**Calculated minimum direct gap and effective electron mass for crystals that contain zirconium**

Calculated minimum direct gap and effective electron mass of 8 crystals that contain zirconium (PBEsol, GPAW). The structures used here were relaxed with r2SCAN in advance.

| crystal | minimum direct gap (eV) | electron mass (mₑ) |
|---|---|---|
| ZrGe2SnO6 (Fm-3m) | 1.583 | 0.30 |
| PbZrO3 (cubic perovskite) | 2.308 | 0.27 |
| ZrHfSe4 (P2_1/m) | 0.670 | 0.33 |
| ZrSnPb2O6 (Pmm2) | 2.677 | 0.35 |
| ZrGeO4 (P4/nbm) | 3.445 | 1.05 |
| ZrHfO4 (P2_1) | 3.739 | 1.39 |
| Zr2SnPb3O9 (Amm2) | 2.799 | 0.38 |
| ZrGeO4 (P2_1) | 3.281 | 0.55 |

The effective electron mass is largest for ZrHfO4 (1.39 mₑ) and smallest for PbZrO3 (0.27 mₑ). Effective electron mass and minimum direct gap tend to rise together. Compared with PbZrO3, ZrHfSe4 has the larger effective electron mass (0.33 mₑ against 0.27 mₑ), yet its minimum direct gap of 0.670 eV is smaller than the 2.308 eV of PbZrO3.